**Data brief on cadmium-doped crystals: distance to the site's neighbours and change in volume per atom**

For 9 cadmium-doped crystals, I give the distance to the site's neighbours and change in volume per atom below. These are calculated values, obtained with PET-OMat-S+D3(BJ) as implemented in UPET 0.3.1.

| crystal | crystal structure | defect | mean distance to neighbours (Å) | change in volume (%) |
|---|---|---|---|---|
| Ba2AgSb | Heusler | Cd-doped, cell of 32 atoms | 3.66 | 0.4 |
| GaIn3Se3S | P3m1 | Cd-doped, −1.6% biaxial strain in the (0001) plane, cell of 32 atoms | 2.66 | −0.4 |
| Ge | diamond | Cd-doped, cell of 32 atoms | 2.58 | 1.4 |
| NaSrIn3P4 | P-43m | Cd-doped, cell of 36 atoms | 2.55 | 0.6 |
| Zn2SeS | P-4m2 | Cd-doped, cell of 32 atoms | 2.51 | 1.6 |
| In2O3 | R-3c | Cd-doped, cell of 30 atoms | 2.32 | 1.0 |
| Al3InO6 | R3 | Cd-doped, cell of 40 atoms | 2.29 | 0.7 |
| GaAgO2 | Pna2_1 | Cd-doped, cell of 32 atoms | 2.18 | 1.6 |
| GaAlN2 | C222 | Cd-doped, −1.5% biaxial strain in the (110) plane, cell of 32 atoms | 2.17 | 2.1 |

Crystals with a larger change in volume per atom mostly have a smaller distance to the site's neighbours, though not in every case. I note an exception in Cd-doped Ge and Cd-doped Al3InO6. The change in volume per atom is 1.4 % for Cd-doped Ge and 0.7 % for Cd-doped Al3InO6, and the distance to the site's neighbours is 2.58 Å and 2.29 Å, so the distance to the site's neighbours of Cd-doped Ge is larger.

For distance to the site's neighbours, the range runs from 2.17 Å for Cd-doped GaAlN2 up to 3.66 Å for Cd-doped Ba2AgSb. The crystals that contain oxygen, 3 in number, average 2.26 Å in distance to the site's neighbours, while the rest average 2.69 Å.